We computed the mean nearest-neighbour distance and surface energy of 18 films with (10-10) faces that contain aluminium with MACE-MPA-0 in MACE 0.3.16. The values are listed below.

| crystal | crystal structure | film | mean nearest-neighbour distance (Å) | surface energy (J/m²) |
|---|---|---|---|---|
| Al(10-10) | hcp | 14.8 Å | 2.814 | 0.8 |
| Ti3Al2Mo(10-10) | P-3m1 | 15.4 Å | 2.678 | 2.0 |
| Al2Si(10-10) | CdI2 type | 12.3 Å | 2.654 | 0.7 |
| AlCu(10-10) | R-3m | 5.6 Å | 2.504 | 1.0 |
| AlGaInAs3(10-10) | P6_3mc | 10.6 Å | 2.503 | 0.5 |
| Al2Co(10-10) | P-3m1 | 4.8 Å | 2.496 | 1.3 |
| Al3Cu2(10-10) | P-3m1 | 10.8 Å | 2.465 | 1.3 |
| AlNi(10-10) | R-3m | 6.3 Å | 2.430 | 1.4 |
| Ti4Al2CN(10-10) | P-3m1 | 10.5 Å | 2.227 | 2.5 |
| V2AlC(10-10) | P6_3/mmc | 12.6 Å | 2.159 | 3.0 |
| TiCrAlC(10-10) | P-3m1 | 7.7 Å | 2.133 | 2.7 |
| AlAuO2(10-10) | P6_3/mmc | 12.7 Å | 1.968 | 0.8 |
| AlInO3(10-10) | P6_3/mmc | 11.3 Å | 1.929 | 0.9 |
| AlGa3In2N6(10-10) | P31m | 4.9 Å | 1.921 | 1.5 |
| AlGaCu2O4(10-10) | P-3m1 | 10.1 Å | 1.882 | 0.8 |
| AlGa5N6(10-10) | P31m | 4.8 Å | 1.870 | 1.6 |
| ScAl2GaO6(10-10) | P-3m1 | 8.2 Å | 1.870 | 1.0 |
| Li3Al2GaO6(10-10) | P31m | 13.9 Å | 1.790 | 1.0 |

Of all entries, Al(10-10) shows the largest mean nearest-neighbour distance, at 2.814 Å, while Li3Al2GaO6(10-10) shows the smallest mean nearest-neighbour distance, at 1.790 Å. Knowing the mean nearest-neighbour distance of a crystal in this set tells one little about its surface energy. Although the mean nearest-neighbour distance of Ti3Al2Mo(10-10) (2.678 Å) is close to that of Al2Si(10-10) (2.654 Å), the two differ clearly in surface energy, with 2.0 J/m² and 0.7 J/m².